For 7 crystals of the CsCl type that contain tungsten I ran PBEsol calculations in the unnamed plane-wave code to get the volume per atom and product of resistivity and mean free path. The values are in the table.

| crystal | volume per atom (Å³) | resistivity × mean free path (×10⁻¹⁶ Ω m²) |
|---|---|---|
| TaW | 16.5 | 6.2 |
| NbW | 16.5 | 6.7 |
| WMo | 15.5 | 7.0 |
| ReW | 15.2 | 4.9 |
| VW | 14.2 | 5.9 |
| WSi | 13.9 | 4.4 |
| NiW | 13.1 | 4.9 |

Crystals with a larger product of resistivity and mean free path mostly have a larger volume per atom as well, though not in every case. I note WMo as an exception. Against TaW, it has the larger product of resistivity and mean free path (7.0 ×10⁻¹⁶ Ω m² against 6.2 ×10⁻¹⁶ Ω m²), while its volume per atom is smaller (15.5 Å³ against 16.5 Å³).